### Results for films with (110) faces: electron affinity and minimum direct gap

Calculated electron affinity and minimum direct gap are given for 10 films with (110) faces. The calculations used RPBE and were run in VASP 6.6.1. The calculations were performed on structures previously relaxed with PBEsol.

| crystal | crystal structure | film | electron affinity (eV) | minimum direct gap (eV) |
|---|---|---|---|---|
| BN(110) | zinc blende | 5.1 Å | 3.7 | 3.36 |
| CdTe(110) | – | 14 Å, Te at the surface | 3.7 | 1.40 |
| ZrHfO4(110) | I4_1/a | 5.4 Å | 2.2 | 2.90 |
| ZrO2(110) | I4_1/amd | 5.6 Å | 2.5 | 4.02 |
| LiAgCl2(110) | P4/mmm | 8.0 Å | 3.2 | 3.30 |
| Ge2N2O(110) | Cmc2_1 | 19.7 Å | 4.3 | 2.25 |
| AlSb(110) | zinc blende | 13.1 Å | 4.1 | 1.27 |
| SnO2(110) | rutile | 13.5 Å | 6.4 | 0.99 |
| GaAs(110) | zinc blende | 14.1 Å | 4.0 | 1.00 |
| AlAs(110) | zinc blende | 6.0 Å | 5.0 | 0.57 |

Crystals with a larger electron affinity tend to have a smaller minimum direct gap, though not in every case. The tendency does not hold for BN(110) compared with ZrHfO4(110). With a larger electron affinity (3.7 eV, against 2.2 eV for ZrHfO4(110)), BN(110) has a larger minimum direct gap, 3.36 eV against 2.90 eV.